We calculated the density and volume per atom of 14 elemental crystals with PBE0, using VASP, and collected the results in this table.

| crystal | structure | density (g/cm³) | volume per atom (Å³) |
|---|---|---|---|
| Sr | bcc | 2.5 | 57.8 |
| In | bcc | 7.3 | 26.2 |
| Sb | I4/mmm | 7.7 | 26.1 |
| Sb | P-1 | 7.7 | 26.1 |
| Zr | bcc | 6.7 | 22.5 |
| Au | Pm-3m | 15.9 | 20.5 |
| Si | diamond | 2.3 | 20.4 |
| Ti | bcc | 4.6 | 17.2 |
| W | bcc | 19.5 | 15.7 |
| Pt | bcc | 21.1 | 15.3 |
| Pt | fcc | 21.6 | 15.0 |
| Pd | fcc | 12.0 | 14.7 |
| C | R-3m | 2.0 | 10.1 |
| C | diamond | 3.6 | 5.6 |

Sr comes out on top for volume per atom with 57.8 Å³, while C (diamond) sits at the bottom with 5.6 Å³. In this table, the density and the volume per atom don't seem to be related in any clear way. To get the density, divide the mean atomic mass in u by the volume per atom in Å³, then multiply by 1.6605. The result is in g/cm³.